We ran SevenNet-l3i5 calculations in SevenNet 0.13.0 for 17 crystals that contain tin. The table shows the resulting Young's modulus, bulk modulus and density. The mean atomic mass was not computed. It is taken from each formula.

| crystal | structure | Young's modulus (GPa) | bulk modulus (GPa) | density (g/cm³) | mean atomic mass (u) |
|---|---|---|---|---|---|
| Ge3Sn4Pb | P3m1 | 29.31 | 46.5 | 5.877 | 112.5 |
| Ge13Sn | Cm | 63.38 | 57.2 | 5.147 | 75.9 |
| Si7Ge3Sn2 | Cm | 83.76 | 63.7 | 3.851 | 54.3 |
| Cu5AuSn6 | C2/m | 49.26 | 73.4 | 8.467 | 102.2 |
| Li2Sn2C3 | R3m | 90.33 | 82.6 | 4.849 | 41.0 |
| FeSnPb | Ima2 | 50.00 | 85.8 | 10.075 | 127.3 |
| GeSn4C3 | P-43m | 98.48 | 98.2 | 6.372 | 72.9 |
| Ti6GaSn | P-6m2 | 57.82 | 119.5 | 5.731 | 59.5 |
| Pd2Pt2GeSn | Pmmm | 67.37 | 120.4 | 11.936 | 132.4 |
| AuPd2Sn | Ama2 | 46.91 | 124.2 | 12.572 | 132.1 |
| Sr2HfSnN4 | C2/m | 198.37 | 137.2 | 7.522 | 66.1 |
| Sr2CaSn3O9 | P4/mmm | 210.78 | 145.3 | 5.761 | 47.7 |
| Si2GeSn3N8 | C2 | 168.86 | 149.8 | 5.510 | 42.6 |
| Ba4ZrHf2SnO12 | I4/mmm | 231.77 | 152.2 | 7.277 | 65.4 |
| V6NiSn | Pm-3 | 96.94 | 154.2 | 7.162 | 60.4 |
| GeSnO4 | Cmmm | 256.60 | 190.2 | 6.336 | 42.6 |
| Si2GeSnO8 | Cmm2 | 340.18 | 223.8 | 5.478 | 31.3 |

Where the bulk modulus is higher, the Young's modulus is usually higher too. AuPd2Sn is an exception. Its bulk modulus is higher than that of Si7Ge3Sn2 (124.2 GPa against 63.7 GPa), but its Young's modulus is lower (46.91 GPa against 83.76 GPa). The same holds for Ti6GaSn and Li2Sn2C3. Ti6GaSn has a higher bulk modulus than Li2Sn2C3 (119.5 GPa and 82.6 GPa). Its Young's modulus, however, is lower (57.82 GPa and 90.33 GPa). The highest Young's modulus is found for Si2GeSnO8 (340.18 GPa), the lowest Young's modulus for Ge3Sn4Pb (29.31 GPa). Ba4ZrHf2SnO12 and V6NiSn have nearly the same bulk modulus (152.2 GPa and 154.2 GPa). Their Young's modulus differs clearly: 231.77 GPa against 96.94 GPa. Of the crystals, 4 contain oxygen. Their mean Young's modulus is 259.83 GPa, against 84.68 GPa for the others. Calculations like these cannot tell whether each crystal can be made. Some of them exist only on paper.